Calculated lattice parameter a, degree of spin polarisation near the Fermi level, net spin moment per atom and lattice parameter b for crystals of space group Pmmm

Calculated quantities: lattice parameter a, degree of spin polarisation near the Fermi level, net spin moment per atom and lattice parameter b. Set: 11 crystals of space group Pmmm. Method: LDA. Program: SIESTA 5.4.2.

| crystal | a (Å) | degree of spin polarisation (%) | net moment per atom (μB) | b (Å) |
|---|---|---|---|---|
| TaAlCoRu | 3.0489 | 14.7 | 0.1 | 4.15 |
| TaCoNiRu | 3.6250 | 1.7 | 0.1 | 3.70 |
| TaCoAgRu | 3.5309 | 52.6 | 0.2 | 3.88 |
| CoNiPd2 | 2.6184 | 68.6 | 0.8 | 3.57 |
| Fe2Ni3Au3 | 3.7132 | 75.7 | 1.0 | 3.83 |
| Mn2AlCu | 2.5858 | 15.4 | 1.1 | 3.59 |
| FeCoPtRh | 3.5861 | 12.9 | 1.1 | 3.69 |
| FeNiPdPt | 3.5903 | 56.9 | 1.1 | 3.75 |
| Fe2Ni3Pt3 | 3.6944 | 58.6 | 1.1 | 3.71 |
| Fe2Co3Ni3 | 3.4305 | 30.4 | 1.4 | 3.48 |
| Fe2PdPt | 2.6500 | 43.8 | 1.6 | 3.68 |

In this set of crystals, degree of spin polarisation near the Fermi level shows no clear dependence on lattice parameter a. The lattice parameter a is almost equal for TaCoNiRu (3.6250 Å) and FeNiPdPt (3.5903 Å). The degree of spin polarisation near the Fermi level, however, differs clearly: 1.7 % against 56.9 %. The largest value of degree of spin polarisation near the Fermi level is found for Fe2Ni3Au3, the smallest for TaCoNiRu. The two values are 75.7 % and 1.7 %.